## A look at densities of states near the Fermi level in crystals that contain molybdenum

None of the numbers below were measured. The densities of states near the Fermi level of these 6 crystals that contain molybdenum were calculated with optB88-vdW in Quantum ESPRESSO 7.5. These calculations start from structures that had already been relaxed with another method, PBE+D3(BJ). The mean atomic mass is not a calculated result. It follows directly from each crystal's formula.

| crystal | structure | mean atomic mass (u) | DOS within 0.2 eV of the Fermi level (states/eV per atom) |
|---|---|---|---|
| Mo4Te3 | R-3m | 110 | 0.8 |
| Mo4Se3 | R-3m | 89 | 0.6 |
| ReMoSe2S2 | P3m1 | 84 | 0.5 |
| NbMoSe2S2 | P3m1 | 68 | 0.5 |
| TaMoSe2S2 | P-6m2 | 83 | 0.5 |
| MoSnSe2S2 | P3m1 | 73 | 0.2 |

The mean atomic mass generally follows the density of states near the Fermi level. Crystals with a higher density of states near the Fermi level mostly show a higher mean atomic mass, even if not all of them do. Compare NbMoSe2S2 with MoSnSe2S2. NbMoSe2S2 has a higher density of states near the Fermi level, 0.5 states/eV per atom against 0.2 states/eV per atom, and still its mean atomic mass, at 68 u, is lower than that of MoSnSe2S2, at 73 u. No crystal in the table exceeds the density of states near the Fermi level of Mo4Te3, at 0.8 states/eV per atom, and none falls below that of MoSnSe2S2, at 0.2 states/eV per atom.

One caution applies here. Whether every one of these crystals can be made is not something such calculations reveal, and some are known only on paper.